### Crystals of space group Cm and their calculated formation energy, density and band gap

The following data cover 9 crystals of space group Cm. For each crystal they give the formation energy, density and band gap, calculated with r2SCAN in the unnamed plane-wave code.

| crystal | formation energy (eV/atom) | density (g/cm³) | band gap (eV) |
|---|---|---|---|
| Si10SnC | 0.205 | 3.0 | 0.0 |
| HgSnPb2 | 0.077 | 10.6 | 0.0 |
| Ta3NbO10 | -3.021 | 6.8 | 2.4 |
| Sn4Se5S3 | -0.451 | 5.2 | 0.7 |
| B4As3P | -0.178 | 4.7 | 1.2 |
| SiSn | 0.136 | 4.5 | 0.0 |
| AlGa3AsPN2 | -0.474 | 4.9 | 0.3 |
| AlGa3AsP3 | -0.556 | 4.0 | 1.8 |
| B6PN5 | -0.803 | 3.4 | 1.7 |

The 4 crystals that contain tin have a mean band gap of 0.2 eV. The remaining crystals average 1.5 eV. The data show a tendency for the formation energy and the band gap to move in opposite directions. A crystal with a higher formation energy mostly has a smaller band gap. One exception concerns B4As3P and AlGa3AsPN2. Of the two, B4As3P has the higher formation energy, at -0.178 eV/atom compared with -0.474 eV/atom. Its band gap of 1.2 eV is nevertheless larger than the 0.3 eV found for AlGa3AsPN2.